# The band gaps of crystals of space group R-3m

Quantum ESPRESSO was used with r2SCAN to calculate the band gaps of 14 crystals of space group R-3m. The table gives the results. The geometries were not relaxed in these runs. They had been relaxed with PBE before. The mean atomic mass comes from the formula alone. No calculation is needed for it.

| crystal | band gap (eV) | mean atomic mass (u) |
|---|---|---|
| KYS2 | 2.80 | 48.03 |
| ZnAl | 0.00 | 46.18 |
| FeCo | 0.00 | 57.39 |
| Cs2Rb2PI | 0.18 | 99.11 |
| Mn2PI | 1.46 | 66.94 |
| BaMgC2O6 | 4.70 | 28.17 |
| Ca2Cd3Si | 0.00 | 74.25 |
| La4HfTi3O14 | 3.50 | 50.08 |
| B6P | 2.66 | 13.69 |
| PdPt4 | 0.00 | 177.35 |
| Cs2Rb2PCl | 0.20 | 83.86 |
| Ta8C5 | 0.00 | 115.97 |
| Ta2Ag3W3 | 0.00 | 154.63 |
| Mn2PCl | 1.97 | 44.08 |

The mean atomic mass tends to fall as the band gap rises. It is mostly lower where the band gap is larger. Check Cs2Rb2PCl and ZnAl for yourself. Cs2Rb2PCl has the larger band gap (0.20 eV, against 0.00 eV for ZnAl), yet its mean atomic mass (83.86 u) is higher than that of ZnAl (46.18 u).